# Band gap, lattice parameter c and volume per atom across crystals of space group P3m1 that contain iodine

This table gives calculated band gap, lattice parameter c and volume per atom for 8 crystals of space group P3m1 that contain iodine. The calculations used PBEsol and were run in the unnamed code. Unlike the other columns, the mean atomic mass needs no calculation. The formula gives it.

| crystal | band gap (eV) | c (Å) | mean atomic mass (u) | volume per atom (Å³) |
|---|---|---|---|---|
| LiCuIBr | 1.72 | 6.7437 | 69.3 | 25.78 |
| CuAgI2 | 1.02 | 7.3131 | 106.3 | 29.55 |
| Mg2AsI | 0.76 | 7.3756 | 62.6 | 31.24 |
| Cu2IBr | 0.57 | 6.6801 | 83.5 | 24.05 |
| Cu2ICl | 0.45 | 6.5089 | 72.4 | 22.43 |
| AgAuI2 | 0.15 | 7.3659 | 139.7 | 32.94 |
| Cr5P4I4 | 0.00 | 5.8680 | 68.6 | 20.73 |
| AgHgI2 | 0.00 | 8.4190 | 140.6 | 37.85 |

- Ordering the crystals by rising volume per atom puts them roughly in order of rising lattice parameter c too.
- Compare AgAuI2 and Mg2AsI. The volume per atom is 32.94 Å³ for AgAuI2 and 31.24 Å³ for Mg2AsI, so AgAuI2 has the larger volume per atom. Still, its lattice parameter c of 7.3659 Å is smaller than the 7.3756 Å of Mg2AsI.
- The largest lattice parameter c belongs to AgHgI2 (8.4190 Å), the smallest lattice parameter c to Cr5P4I4 (5.8680 Å).